## Crystals that contain tin: formation energies

The formation energies tabulated here were calculated for 21 crystals that contain tin. The calculations used PBEsol and were run in VASP. Of the quantities tabulated, only the mean atomic mass is obtained from the formula rather than calculated.

```json
[
  {"crystal": "CuAu2Sn (Pmm2)", "mean atomic mass (u)": 144, "formation energy (eV/atom)": -0.044},
  {"crystal": "HfSnTe4 (I-4)", "mean atomic mass (u)": 135, "formation energy (eV/atom)": -0.186},
  {"crystal": "Cu3Au5Sn8 (P-3m1)", "mean atomic mass (u)": 133, "formation energy (eV/atom)": -0.174},
  {"crystal": "CaSn3Te4 (Pm-3m)", "mean atomic mass (u)": 113, "formation energy (eV/atom)": -0.618},
  {"crystal": "CaLaSn6 (P4/mmm)", "mean atomic mass (u)": 111, "formation energy (eV/atom)": -0.560},
  {"crystal": "ZrRh2Sn (Heusler)", "mean atomic mass (u)": 104, "formation energy (eV/atom)": -0.767},
  {"crystal": "Cu2HgSnTeSeS2 (Cm)", "mean atomic mass (u)": 90, "formation energy (eV/atom)": -0.235},
  {"crystal": "Ni5CuSn6 (P-3m1)", "mean atomic mass (u)": 89, "formation energy (eV/atom)": -0.272},
  {"crystal": "Zn2SnPb2S5 (R3m)", "mean atomic mass (u)": 82, "formation energy (eV/atom)": -0.476},
  {"crystal": "Si5Sn7 (C2)", "mean atomic mass (u)": 81, "formation energy (eV/atom)": 0.119},
  {"crystal": "HfRuSnPbO6 (F-43m)", "mean atomic mass (u)": 70, "formation energy (eV/atom)": -1.804},
  {"crystal": "ZrHf2SnO8 (P1)", "mean atomic mass (u)": 58, "formation energy (eV/atom)": -3.147},
  {"crystal": "Hf2Ge3SnO9 (P3m1)", "mean atomic mass (u)": 56, "formation energy (eV/atom)": -2.203},
  {"crystal": "ZnSnO2 (P4/nmm)", "mean atomic mass (u)": 54, "formation energy (eV/atom)": -1.224},
  {"crystal": "CaLa2SnO6 (P2_1/c)", "mean atomic mass (u)": 53, "formation energy (eV/atom)": -2.970},
  {"crystal": "GaAgSn2O6 (R3)", "mean atomic mass (u)": 51, "formation energy (eV/atom)": -1.439},
  {"crystal": "Zn2SnO3 (Imm2)", "mean atomic mass (u)": 50, "formation energy (eV/atom)": -1.276},
  {"crystal": "Ti6SiSnB (P-6)", "mean atomic mass (u)": 49, "formation energy (eV/atom)": -0.581},
  {"crystal": "SrCaZrSnO6 (P4mm)", "mean atomic mass (u)": 43, "formation energy (eV/atom)": -2.790},
  {"crystal": "Si2SnPbO8 (Imm2)", "mean atomic mass (u)": 43, "formation energy (eV/atom)": -1.914},
  {"crystal": "CaCo2SnO6 (R32)", "mean atomic mass (u)": 37, "formation energy (eV/atom)": -1.568}
]
```

Of the crystals listed, Si5Sn7 has the highest formation energy, at 0.119 eV/atom, and ZrHf2SnO8 the lowest formation energy, at -3.147 eV/atom. There is a general tendency for the formation energy to be higher where the mean atomic mass is higher, although the pattern is not strict. HfRuSnPbO6 and Ti6SiSnB illustrate an exception: the mean atomic mass of HfRuSnPbO6 (70 u) is higher than that of Ti6SiSnB (49 u), but the formation energy of HfRuSnPbO6 (-1.804 eV/atom) is lower than that of Ti6SiSnB (-0.581 eV/atom). Another exception is found in CaSn3Te4 and Si5Sn7. Although CaSn3Te4 has the higher mean atomic mass, at 113 u compared with 81 u, its formation energy is lower, being -0.618 eV/atom against 0.119 eV/atom for Si5Sn7. If the table is divided according to whether the crystals contain oxygen, the 10 that do have a mean formation energy of -2.034 eV/atom and the rest -0.345 eV/atom.